## Results for crystals of space group Cmmm: volume per atom and density

With UPET, the volume per atom and density were computed at the PET-MAD-S 1.6+D3(BJ) level for 13 crystals of space group Cmmm, which are collected in the following table.

<table>
<tr><th>crystal</th><th>volume per atom (Å³)</th><th>density (g/cm³)</th></tr>
<tr><td>TiBr2Cl2</td><td>35.0</td><td>2.64</td></tr>
<tr><td>Cs2Ca2BrCl5</td><td>31.9</td><td>3.14</td></tr>
<tr><td>Rb2Ca2BrCl5</td><td>31.3</td><td>2.69</td></tr>
<tr><td>AuBiCl4</td><td>28.8</td><td>5.26</td></tr>
<tr><td>TiBr2F2</td><td>24.3</td><td>3.35</td></tr>
<tr><td>MgCdF4</td><td>12.9</td><td>4.56</td></tr>
<tr><td>Zr3HfO8</td><td>12.7</td><td>6.32</td></tr>
<tr><td>Ca3MgF8</td><td>12.4</td><td>3.30</td></tr>
<tr><td>ZrSnO4</td><td>12.4</td><td>6.10</td></tr>
<tr><td>Hf3SnO8</td><td>12.4</td><td>8.76</td></tr>
<tr><td>HfSn3O8</td><td>12.1</td><td>7.56</td></tr>
<tr><td>HfSiSn2O8</td><td>10.9</td><td>7.23</td></tr>
<tr><td>MgZnH2F2</td><td>10.4</td><td>3.46</td></tr>
</table>

Crystals with a higher density tend to have a smaller volume per atom. Against this tendency, the volume per atom of AuBiCl4 (28.8 Å³) is larger than that of Ca3MgF8 (12.4 Å³), even though the density of AuBiCl4 (5.26 g/cm³) is higher than that of Ca3MgF8 (3.30 g/cm³).

For AuBiCl4, the volume per atom is larger than for Ca3MgF8, yet the density is higher. This follows from the heavier atoms of AuBiCl4, with a mean atomic mass of 91.29 u compared with 24.71 u. TiBr2F2 and Ca3MgF8 have nearly the same density (3.35 g/cm³ and 3.30 g/cm³), but clearly different values of the volume per atom (24.3 Å³ and 12.4 Å³). Averaged over the 4 crystals that contain chlorine, the volume per atom is 31.8 Å³. For the other crystals the average is 13.4 Å³.